Results for crystals of space group P4/mmm: degree of spin polarisation near the Fermi level, volume per atom and density of states near the Fermi level

Here we have 9 crystals of space group P4/mmm. Their degree of spin polarisation near the Fermi level, volume per atom and density of states near the Fermi level were computed with PBEsol, using the unnamed plane-wave code.

```
crystal    degree of spin polarisation (%)  volume per atom (Å³)  DOS within 0.2 eV of the Fermi level (states/eV per atom)
TaCrC2                                  47                 9.990                                                       0.62
MnFe3                                   42                10.757                                                       1.02
ZnCoSn2S4                               72                23.243                                                       0.56
Ba2ZnCoS4                               70                26.277                                                       0.45
La2GaFeO6                               65                11.253                                                       0.29
MgCu3O4                                 14                 9.178                                                       0.57
CrMoC2                                  29                 9.429                                                       0.64
CoPt                                    62                12.949                                                       1.10
Fe4Co3Pt                                69                11.685                                                       0.95
```

At one end of the volume per atom range we find Ba2ZnCoS4 with 26.277 Å³, and at the other end MgCu3O4 with 9.178 Å³. The degree of spin polarisation near the Fermi level and the volume per atom move in the same direction for most of these crystals, with a higher degree of spin polarisation near the Fermi level generally meaning a larger volume per atom.

The tendency does not hold for TaCrC2 and MnFe3. The degree of spin polarisation near the Fermi level is 47 % for TaCrC2 and 42 % for MnFe3, while the volume per atom is 9.990 Å³ and 10.757 Å³ respectively, so the volume per atom of TaCrC2 is smaller. The 4 crystals that contain cobalt have a mean volume per atom of 18.538 Å³, and the others one of 10.121 Å³. Whether all of these crystals can be made is not something these calculations show. A few of them exist only on paper.